In the following table, 14 crystals of space group P-6m2 that contain germanium are compared by their lattice parameter a, maximum zone-centre phonon frequency without LO shift and transverse speed of sound, each value calculated with PBEsol in the unnamed plane-wave code.

| crystal | a (Å) | max. phonon at Γ, no LO shift (cm⁻¹) | transverse speed of sound (km/s) |
|---|---|---|---|
| SrCdGe | 4.515 | 195.97 | 2.186 |
| RbGe2AsBr2 | 4.013 | 201.91 | 1.873 |
| NbRuGe | 4.250 | 274.32 | 3.091 |
| TaRuGe | 4.248 | 278.11 | 2.693 |
| SrMgGe | 4.563 | 289.04 | 2.469 |
| RuMoGe | 4.211 | 294.21 | 3.124 |
| VRuGe | 4.150 | 297.64 | 2.790 |
| HfTiGe2 | 3.035 | 310.06 | 2.583 |
| ZrTiGe2 | 3.047 | 310.82 | 2.714 |
| BaAlGe | 4.334 | 340.62 | 2.758 |
| Cr3Ge2 | 4.039 | 385.62 | 3.115 |
| W2SiGe | 3.138 | 437.17 | 3.010 |
| Mo2GeC | 2.979 | 588.00 | 4.102 |
| Ti4InGeC2 | 3.084 | 648.86 | 4.287 |

Among these crystals, the highest transverse speed of sound belongs to Ti4InGeC2 (4.287 km/s) and the lowest transverse speed of sound to RbGe2AsBr2 (1.873 km/s). On the whole, a higher transverse speed of sound goes with a higher maximum zone-centre phonon frequency without LO shift in this table.

For NbRuGe and HfTiGe2 the tendency does not hold. With 3.091 km/s, the transverse speed of sound of NbRuGe is higher than the 2.583 km/s of HfTiGe2, yet its maximum zone-centre phonon frequency without LO shift, 274.32 cm⁻¹, is lower than 310.06 cm⁻¹. The transverse speed of sound shows no steady trend through VRuGe 2.790 km/s, NbRuGe 3.091 km/s, TaRuGe 2.693 km/s, where a single element descends its group.